In the following table, 11 crystals that contain tantalum are compared by their volume per atom and formation energy. These values come from calculations with vdW-DF-cx in VASP. The column with the mean atomic mass follows from the formula alone and is not a calculated result.

```
crystal            mean atomic mass (u)  volume per atom (Å³)  formation energy (eV/atom)
Ta8Ni3Pt (P422)                   151.6                15.820                       -0.29
Ta8NiPt3 (P422)                   174.3                16.885                       -0.37
TaRh6W (P4/mmm)                   122.8                14.113                       -0.43
Ti2TaRu3 (P4/mmm)                  96.6                14.621                       -0.61
TaAl2Ru3 (P4/mmm)                  89.7                14.117                       -0.64
Zr2TaSi2 (P4/mbm)                  83.9                17.369                       -0.88
TiTaSe4 (P-6m2)                    90.8                20.967                       -0.93
TaMoN2 (Imm2)                      76.2                10.366                       -0.99
TaNbN2 (Imm2)                      75.5                10.727                       -1.40
LiTa2AgO6 (R3)                     57.3                11.495                       -2.46
LiTaO3 (R3c)                       47.2                10.639                       -2.84
```

On the whole, the mean atomic mass tends to be higher where the formation energy is higher. An exception is Ta8Ni3Pt: its formation energy is higher than that of Ta8NiPt3 (-0.29 eV/atom against -0.37 eV/atom), yet its mean atomic mass is lower (151.6 u against 174.3 u). The formation energy ranges from -2.84 eV/atom for LiTaO3 up to -0.29 eV/atom for Ta8Ni3Pt.